# Table of lattice parameter c and density for crystals of space group Pmn2_1 that contain antimony

For 9 crystals of space group Pmn2_1 that contain antimony, the lattice parameter c and density were calculated with PBE using the unnamed code, and the results are given below.

| crystal | c (Å) | density (g/cm³) |
|---|---|---|
| NiAgSnSb | 5.607 | 8.453 |
| MgCoAgSb | 5.451 | 7.439 |
| InCoAgSb | 7.066 | 8.223 |
| FeAgSnSb | 5.650 | 8.259 |
| GaCoAgSb | 5.202 | 8.465 |
| AlCoAgSb | 5.202 | 7.610 |
| GaAlSb2 | 6.207 | 4.698 |
| InCoCuSb | 7.126 | 8.225 |
| WBiSb | 6.388 | 11.127 |

Averaged over the 6 crystals that contain silver, the lattice parameter c is 5.696 Å, compared with 6.574 Å for the rest. The density does not follow the lattice parameter c in any clear way here.